# Results for crystals that contain cadmium: band gap and effective electron mass

The band gap and effective electron mass in this table rest on calculations with LDA in Quantum ESPRESSO 7.5 and cover 6 crystals that contain cadmium. Before these calculations, a relaxation with PBEsol fixed the crystal structures. The mean atomic mass listed here derives from the formula and needs no calculation.

```
crystal     structure  mean atomic mass (u)  band gap (eV)  electron mass (mₑ)
ZnCd2SeS2        P3m1                 72.22            0.5                 0.1
CdS          wurtzite                 72.23            0.9                 0.1
MgZn2Cd3S6       P3m1                 57.05            1.2                 0.1
Be2CdN2         P-3m1                 31.69            1.3                 0.2
Zr2CdHgS6         R32                 68.78            0.7                 0.4
SrCdF4         P4/mmm                 46.00            3.8                 0.5
```

SrCdF4 shows the largest band gap in the table, at 3.8 eV, while ZnCd2SeS2 shows the smallest band gap, at 0.5 eV. In most pairs of crystals, the one with the higher mean atomic mass has the smaller band gap. CdS runs against this trend. Its mean atomic mass is higher than that of ZnCd2SeS2 (72.23 u against 72.22 u), yet its band gap is larger (0.9 eV against 0.5 eV).